Calculated mean nearest-neighbour distance and surface energy of films that contain antimony

In the table, calculated values of the mean nearest-neighbour distance and surface energy are given for 16 films that contain antimony. The calculations were performed with UPET at the PET-OMat-S level.

```
crystal            crystal structure    film  mean nearest-neighbour distance (Å)  surface energy (J/m²)
Ti3Sn2Sb2(100)                  C2/m  13.1 Å                               2.7777                    1.3
MnNiSb(110)             half-Heusler   4.1 Å                               2.4413                    1.2
Al2Ni3Sb2(010)                    Cm   3.9 Å                               2.4381                    1.1
NaSbO3(100)                     Pnma   8.2 Å                               2.0249                    1.1
CoSbS(100)                    Pmn2_1   8.9 Å                               2.2702                    0.9
CrSb(10-10)                NiAs type  10.4 Å                               2.7167                    0.9
InCu2Sb(11-20)                 P-6m2   8.4 Å                               2.6006                    0.8
ThSbTe(100)                   P4/nmm  10.9 Å                               3.1906                    0.7
Ba2TiMnSb4(100)                I-4m2   4.4 Å                               2.9276                    0.5
AlGaSbP(11-20)                   R3m   8.3 Å                               2.4392                    0.5
Al5Sb4As(11-20)                  R3m   4.3 Å                               2.5760                    0.5
GaSb(110)                zinc blende   8.8 Å                               2.6812                    0.4
Ga2SbAs(11-20)                   R3m   8.3 Å                               2.5268                    0.4
Ga5Sb2As2P(11-20)                R3m   4.1 Å                               2.4446                    0.4
CuSbS2(100)                     Pnma  12.0 Å                               2.3624                    0.4
GaInSbN(11-20)                   R3m   7.7 Å                               2.1655                    0.2
```

No clear relation between the surface energy and the mean nearest-neighbour distance is apparent in this table. Of all entries, ThSbTe(100) has the largest mean nearest-neighbour distance and NaSbO3(100) the smallest, with 3.1906 Å and 2.0249 Å respectively.